### Minimum direct gap, effective electron mass and formation energy across crystals that contain germanium, computed values

The table below lists the minimum direct gap, effective electron mass and formation energy of 15 crystals that contain germanium, all calculated with PBEsol in VASP.

\begin{tabular}{lrrr}
\hline
crystal & minimum direct gap (eV) & electron mass (mₑ) & formation energy (eV/atom) \\
\hline
Zr4Hf2Ni3Pt3Ge6 (P-4m2) & 0.438 & 0.581 & -0.908 \\
Si5Ge (Pm) & 0.533 & 0.322 & 0.006 \\
KGeAsO (R3m) & 0.709 & 0.365 & -0.342 \\
KLiGe2 (Imm2) & 0.869 & 0.567 & 0.154 \\
Sr4GeTe4Se (R3m) & 0.946 & 0.249 & -1.396 \\
In8SiGeO16 (P-1) & 1.141 & 0.215 & -1.676 \\
GaInGeO4 (R3m) & 1.679 & 0.259 & -1.479 \\
ScAgGe2O6 (R-3) & 2.107 & 0.410 & -1.856 \\
Si2Ge3SnN8 (Imm2) & 2.232 & 0.258 & -0.427 \\
Na2GeS3 (Cmc2\_1) & 2.472 & 0.424 & -0.830 \\
Ti3GeO8 (C2) & 3.557 & 1.469 & -2.707 \\
ZrHf2GeO8 (C222) & 3.957 & 1.238 & -3.091 \\
SiGeO4 (P2) & 4.313 & 0.498 & -2.283 \\
SiGeO4 (P312) & 4.333 & 0.586 & -2.260 \\
Sc4HfSi2GeO14 (Cm) & 4.501 & 2.323 & -3.159 \\
\hline
\end{tabular}

If you compare two crystals from the table, the one with the larger minimum direct gap usually has the lower formation energy. An example that breaks the trend is Na2GeS3, which has a larger minimum direct gap than In8SiGeO16 (2.472 eV and 1.141 eV) but a formation energy that is higher (-0.830 eV/atom and -1.676 eV/atom). Likewise, KLiGe2 has a larger minimum direct gap than Zr4Hf2Ni3Pt3Ge6 (0.869 eV and 0.438 eV), whereas its formation energy, 0.154 eV/atom, is higher than the -0.908 eV/atom of Zr4Hf2Ni3Pt3Ge6.